For each of 6 crystals of space group Pmn2_1 that contain silicon, the table gives lattice parameter c and volume per atom. These are r2SCAN+rVV10 results obtained with the unnamed plane-wave code.

```
crystal   c (Å)  volume per atom (Å³)
NiPdSi2   5.857                13.310
NiRuSi2   6.186                12.657
PdPtSiGe  6.073                15.469
NiIrSi2   5.864                13.152
CoAuSi2   5.873                13.884
NiPtSiGe  5.898                14.156
```

Sorting by lattice parameter c gives no clear pattern in volume per atom. Of the crystals listed, PdPtSiGe has the largest volume per atom and NiRuSi2 the smallest.